# Computed band gap, mean nearest-neighbour distance, density and maximum zone-centre phonon frequency without LO shift for crystals of space group P-6m2

The band gap, mean nearest-neighbour distance, density and maximum zone-centre phonon frequency without LO shift of 8 crystals of space group P-6m2 were computed with GFN1-xTB. Tblite 0.8.0 was used for all runs, and the table shows the results.

```
crystal	band gap (eV)	mean nearest-neighbour distance (Å)	density (g/cm³)	max. phonon at Γ, no LO shift (cm⁻¹)
BP	0.70	1.8630	2.182	921.97
TaMo3Se8	0.00	2.5809	7.683	291.89
BN	3.97	1.4462	2.228	1254.72
B2PN	0.74	1.7161	2.133	1363.06
BAs	0.44	1.9297	4.104	866.74
NbW2MoS8	0.00	2.4282	6.611	441.28
TaWMo2Se8	0.00	2.5603	8.501	300.44
TiMoSe2S2	0.00	2.4923	5.457	343.76
```

Of the crystals in the table, 4 contain molybdenum. They average 0.00 eV in band gap. The remaining crystals average 1.46 eV. The band gap and the mean nearest-neighbour distance tend to move in opposite directions. A larger band gap usually comes with a smaller mean nearest-neighbour distance. Not every crystal here is known to exist. Some are only hypothetical, and the calculations cannot tell which can be made.